# Calculated mean nearest-neighbour distance and Young's modulus for crystals with the hcp structure

Calculations with CHGNet 0.3.0 in the chgnet package gave the mean nearest-neighbour distance and Young's modulus of 7 crystals with the hcp structure, which are collected in the table.

```
crystal	mean nearest-neighbour distance (Å)	Young's modulus (GPa)
Ti	2.890	26.5
Zr	3.212	26.9
Al	2.827	33.0
Pt	2.806	68.7
Co	2.481	90.9
Ru	2.670	129.8
Ni	2.475	213.2
```

The data indicate that a lower Young's modulus is usually found alongside a larger mean nearest-neighbour distance. One departure from this concerns Zr and Ti. Although the mean nearest-neighbour distance of Zr is larger, at 3.212 Å against 2.890 Å, its Young's modulus is higher, at 26.9 GPa against 26.5 GPa. Among these crystals the mean nearest-neighbour distance is largest for Zr (3.212 Å) and smallest for Ni (2.475 Å).